Table of Poisson's ratio and volume per atom for crystals that contain silver

The table lists Poisson's ratio and volume per atom for 8 crystals that contain silver, calculated with PBEsol in VASP 6.6.1.

\begin{tabular}{lrrr}
\hline
crystal & structure & Poisson's ratio & volume per atom (Å³) \\
\hline
YAgO2 & P6\_3/mmc & 0.3790 & 16.1 \\
Cs2ScAgF6 & Fm-3m & 0.3722 & 17.7 \\
In2Ag2Te3Se & C2 & 0.3593 & 31.5 \\
Ga2AgAsSe2 & I-4m2 & 0.3318 & 23.8 \\
Ga2AgAsSeS & C222\_1 & 0.3284 & 22.7 \\
Al2CuAgTe4 & I-4 & 0.3257 & 28.4 \\
Ca2ZnAg & Amm2 & 0.3135 & 25.7 \\
CsAg2Br3 & Cmcm & 0.3134 & 33.0 \\
\hline
\end{tabular}

A higher Poisson's ratio mostly goes with a smaller volume per atom in this set. Against the trend, In2Ag2Te3Se, although its Poisson's ratio (0.3593) is higher than that of Ga2AgAsSeS (0.3284), has a volume per atom of 31.5 Å³, which is larger than the 22.7 Å³ of Ga2AgAsSeS. Ca2ZnAg and CsAg2Br3 have nearly the same Poisson's ratio (0.3135 and 0.3134), but their volume per atom differs clearly: 25.7 Å³ and 33.0 Å³.